The following table contains the calculated volume per atom and formation energy for 15 crystals of space group C2/m. All values were obtained with PBE in VASP.

| crystal | volume per atom (Å³) | formation energy (eV/atom) |
|---|---|---|
| Co2Rh | 12.2 | 0.066 |
| Si5Ge | 20.9 | 0.007 |
| Sm2Fe5Co12C | 12.7 | −0.058 |
| Mg5In2 | 23.4 | −0.078 |
| WN | 11.9 | −0.113 |
| Ba5Al8Fe | 27.4 | −0.134 |
| AlGa6N7 | 9.6 | −0.153 |
| CrMoB8 | 8.0 | −0.220 |
| BaZrSb6 | 32.4 | −0.339 |
| ZrTiH4 | 8.3 | −0.504 |
| Ti3V3Ge5 | 15.0 | −0.548 |
| Zr2TiSnS8 | 23.3 | −1.126 |
| Ba2SiN2Cl2 | 27.2 | −1.369 |
| Sc3Al2N5 | 10.4 | −1.538 |
| Na2CO3 | 12.0 | −1.760 |

In this set of crystals, the volume per atom varied without any apparent dependence on the formation energy.